The table lists the Fermi velocity and density of states near the Fermi level of 7 crystals of space group Immm, calculated with PBE in VASP. Structures: relaxed with PBEsol before these calculations.

```
crystal,mean Fermi velocity (×10⁵ m/s),DOS within 0.2 eV of the Fermi level (states/eV per atom)
PtRu2,5.06,0.782
TiVSi2,4.13,0.633
Ni2Mo,3.88,0.709
AlMo3,3.84,0.742
VNi2,3.52,0.850
Ni2Pt,2.73,1.464
AlCo2Ir,2.38,1.016
```

Range of the density of states near the Fermi level: from 0.633 states/eV per atom for TiVSi2 to 1.464 states/eV per atom for Ni2Pt. A higher density of states near the Fermi level mostly goes with a lower Fermi velocity in this table. PtRu2 runs against this: its density of states near the Fermi level is higher than that of Ni2Mo (0.782 states/eV per atom against 0.709 states/eV per atom), yet its Fermi velocity is higher (5.06 ×10⁵ m/s against 3.88 ×10⁵ m/s).